Below are 17 tungsten vacancies. Their maximum shift of a host atom and defect formation energy were calculated using PET-OMat-S+D3(BJ) as implemented in UPET 0.3.1.

| crystal | crystal structure | defect | max. shift of a host atom (Å) | defect formation energy (eV) |
|---|---|---|---|---|
| W3MoSe7S | P3m1 | W vacancy (site 1 of 3), cell of 35 atoms | 0.07 | 4.263 |
| WSe2 | P6_3/mmc | W vacancy, −4.5% biaxial strain in the (0001) plane, cell of 23 atoms | 0.07 | 2.560 |
| WTeSe | P-6m2 | W vacancy (next to 6 Te), cell of 23 atoms | 0.29 | 1.942 |
| W3SeS5 | – | W vacancy (next to 5 S and 1 Se), sheet, cell of 26 atoms | 0.06 | 5.656 |
| W2Mo3Se7S3 | Cm | W vacancy (next to 2 S and 4 Se), cell of 29 atoms | 0.26 | 4.787 |
| W2SeS3 | R3m | W vacancy (next to 3 S and 3 Se), cell of 23 atoms | 0.19 | 5.099 |
| W2Mo2Se3S5 | P3m1 | W vacancy (next to 6 S), cell of 35 atoms | 0.17 | 5.729 |
| WMoTeSe3 | P3m1 | W vacancy (next to 6 Se), cell of 35 atoms | 0.12 | 4.150 |
| W3MoSe4S4 | Pmm2 | W vacancy (site 1 of 3), cell of 23 atoms | 0.07 | 6.083 |
| WMoS4 | P-6m2 | W vacancy, +3% biaxial strain in the (0001) plane, cell of 23 atoms | 0.06 | 6.196 |
| W3MoSe6S2 | Pm | W vacancy (site 1 of 3), cell of 23 atoms | 0.23 | 4.902 |
| W4TeS7 | P3m1 | W vacancy (site 3 of 4), cell of 35 atoms | 0.21 | 5.880 |
| W3MoTe4Se4 | Cm | W vacancy (next to 5 Se and 1 Te), cell of 23 atoms | 0.25 | 3.881 |
| WMoSe4 | P-3m1 | W vacancy, cell of 35 atoms | 0.07 | 4.264 |
| W2Mo2SeS7 | P3m1 | W vacancy (next to 3 S and 3 Se), cell of 35 atoms | 0.15 | 4.972 |
| W4Se7S | P3m1 | W vacancy (site 3 of 4), cell of 35 atoms | 0.17 | 4.758 |
| W2Se3S | P3m1 | W vacancy (next to 6 Se), cell of 23 atoms | 0.06 | 4.445 |

The defect formation energy ranges from 1.942 eV for the W vacancy in WTeSe to 6.196 eV for the W vacancy in WMoS4. The values give no clear sign that defect formation energy and maximum shift of a host atom are connected in this set. The mean defect formation energy is 5.231 eV for the 12 crystals that contain sulfur and 3.359 eV for the others.

Only neutral defects are considered, and atoms are exchanged with the pure elements.